# Point defects in crystals that contain hafnium: substitution energy and distance to the site's neighbours

Calculated substitution energy and distance to the site's neighbours for 8 point defects in crystals that contain hafnium follow. Method: PBEsol, program: unnamed code.

```
crystal     crystal structure                             defect  substitution energy (eV)  mean distance to neighbours (Å)
Hf8C5                    R-3m          O-doped, cell of 26 atoms                      -3.8                           2.3096
HfTiSe2S2                   –  Cl-doped, sheet, cell of 36 atoms                      -0.6                           2.6294
HfCo2             cubic Laves         Fe-doped, cell of 24 atoms                       0.1                           2.3865
HfNbC2                 P4/mmm         Ti-doped, cell of 32 atoms                       0.2                           2.2127
HfTiSe4                     –  La-doped, sheet, cell of 36 atoms                       0.5                           2.9108
HfSi2                    Cmcm         Nb-doped, cell of 30 atoms                       0.6                           2.7346
Zr2HfTiSi4                 Pm         Mo-doped, cell of 32 atoms                       1.2                           2.6699
ZrHfTi2S8                  Pm         Bi-doped, cell of 24 atoms                       3.9                           2.7436
```

Of all entries, Bi-doped ZrHfTi2S8 shows the highest substitution energy (3.9 eV) and O-doped Hf8C5 the lowest (-3.8 eV). Substitution energy and distance to the site's neighbours tend to rise together: where substitution energy is higher, distance to the site's neighbours is usually larger. Compare Ti-doped HfNbC2 and Cl-doped HfTiSe2S2: substitution energy is 0.2 eV and -0.6 eV, distance to the site's neighbours is 2.2127 Å and 2.6294 Å. So Ti-doped HfNbC2 has the higher substitution energy but the smaller distance to the site's neighbours. The 4 crystals that contain titanium have a mean substitution energy of 1.2 eV. The others average -0.7 eV. The defects are treated as neutral, with energies for atom exchange against the pure elements.